# Calculated elastic constant C11, volume per atom, elastic constant C12 and Poisson's ratio of crystals that contain tin

The table lists the elastic constant C11, volume per atom, elastic constant C12 and Poisson's ratio of 9 crystals that contain tin, calculated with PET-MAD-S 1.6 in UPET.

```
crystal,structure,C11 (GPa),volume per atom (Å³),C12 (GPa),Poisson's ratio
CuAg2Sn,P3m1,100.91,18.048,73.2,0.403
MgSnBi2,R3m,54.50,37.455,31.4,0.352
BeAg2SnS4,I-42m,74.51,21.154,55.2,0.333
Ge4Sn2Pb3C,R3m,85.14,28.190,37.8,0.312
MgSnCS,R3m,95.72,20.535,45.6,0.302
Mg2GeSnP4,I-4,91.93,23.663,47.8,0.297
Ge5SnN8,I-4,262.31,11.877,152.7,0.285
RbSnAs,P6_3mc,45.81,33.479,17.7,0.254
Rb4SnS4,P-43m,37.91,34.058,6.7,0.228
```

A higher elastic constant C12 is, for most entries, accompanied by a smaller volume per atom. One exception concerns MgSnBi2 and RbSnAs. The elastic constant C12 is higher for MgSnBi2 (31.4 GPa) than for RbSnAs (17.7 GPa), whereas the volume per atom is larger for MgSnBi2 (37.455 Å³) than for RbSnAs (33.479 Å³). The volume per atom ranges from 11.877 Å³ for Ge5SnN8 to 37.455 Å³ for MgSnBi2.